This step of the workflow collects the formation energy and mean nearest-neighbour distance of 6 crystals of three elements, each calculated with r2SCAN using the unnamed plane-wave code.

<table>
<tr><th>crystal</th><th>structure</th><th>formation energy (eV/atom)</th><th>mean nearest-neighbour distance (Å)</th></tr>
<tr><td>Ag3Au2Pt</td><td>C2</td><td>-0.056</td><td>2.854</td></tr>
<tr><td>AlIn2Sb3</td><td>P3m1</td><td>-0.237</td><td>2.751</td></tr>
<tr><td>Ti2CdSi</td><td>Imma</td><td>-0.261</td><td>2.708</td></tr>
<tr><td>TaNbPd2</td><td>Pccm</td><td>-0.337</td><td>2.694</td></tr>
<tr><td>Pd5Si3Ge2</td><td>C2/m</td><td>-0.300</td><td>2.425</td></tr>
<tr><td>SiGeO4</td><td>C222_1</td><td>-2.369</td><td>1.640</td></tr>
</table>

The two ends of the formation energy column are Ag3Au2Pt, whose value of -0.056 eV/atom is the highest, and SiGeO4, whose value of -2.369 eV/atom is the lowest. As a general tendency, the formation energy and the mean nearest-neighbour distance rise together: crystals whose formation energy is higher usually have a larger mean nearest-neighbour distance.

This does not hold for Pd5Si3Ge2 and TaNbPd2. Although Pd5Si3Ge2 has the higher formation energy of the two (-0.300 eV/atom against -0.337 eV/atom), its mean nearest-neighbour distance is smaller, at 2.425 Å against 2.694 Å. If only the 3 crystals that contain silicon are considered, the mean formation energy is -0.977 eV/atom. The remaining crystals give a mean of -0.210 eV/atom.